## Data on density and volume per atom for crystals of two elements

Using VASP at the PBEsol level, we calculated the density and volume per atom of 9 crystals of two elements. The table summarizes the results. The column of mean atomic mass is derived from the formula alone.

```
crystal  structure  density (g/cm³)  volume per atom (Å³)  mean atomic mass (u)
TiS      rock salt             4.51                14.725                 39.96
SrPd          Cmcm             6.14                26.231                 97.02
TiNi        I4/mmm             6.79                13.034                 53.28
WO3           Imma             7.12                13.521                 57.96
Zr9Pd11       I4/m             9.23                17.921                 99.58
In2Rh       I4/mcm             9.42                19.549                110.85
GdN      rock salt             9.52                14.930                 85.63
NiRh       WC type            10.93                12.272                 80.80
MgAu2       I4/mmm            13.48                17.172                139.41
```

Among these crystals, the volume per atom of SrPd is largest, at 26.231 Å³. That of NiRh is smallest, at 12.272 Å³. In most cases, the volume per atom is larger where the mean atomic mass is higher. NiRh departs from this trend: its mean atomic mass of 80.80 u exceeds the 39.96 u of TiS, yet its volume per atom of 12.272 Å³ is smaller than the 14.725 Å³ of TiS.